Gap between filled and empty levels and maximum atomic spin moment of point defects in crystals that contain oxygen

The gap between filled and empty levels and maximum atomic spin moment of 10 point defects in crystals that contain oxygen are shown below. They were computed with VASP at the TM level. Before the calculations, all structures were relaxed with r2SCAN.

```
crystal    crystal structure                      defect  gap between filled and empty levels (eV)  max. spin moment of an atom (μB)
PbTiO3                  P4mm   P-doped, cell of 40 atoms                                     0.070                             0.178
LiNbO3                   R3c                    7.14% Te                                     0.219                             0.189
Na2BiSbO4                 C2   N-doped, cell of 32 atoms                                     0.479                             0.248
SrSiO3                  C2/c  Sb-doped, cell of 30 atoms                                     0.888                             0.252
Ti4Bi2O11               C2/m  Ge-doped, cell of 51 atoms                                     0.944                             0.333
BaO2                  I4/mmm  Si-doped, cell of 24 atoms                                     0.465                             0.391
CaO                rock salt                     3.7% Ge                                     0.000                             0.707
Bi2SeO2               I4/mmm  Re-doped, cell of 45 atoms                                     0.000                             1.461
LaAlO3                  R-3c  Mo-doped, cell of 40 atoms                                     1.426                             2.184
LiTaO3                   R3c  Fe-doped, cell of 40 atoms                                     0.000                             3.185
```

Knowing the gap between filled and empty levels of a crystal in this table says little about its maximum atomic spin moment.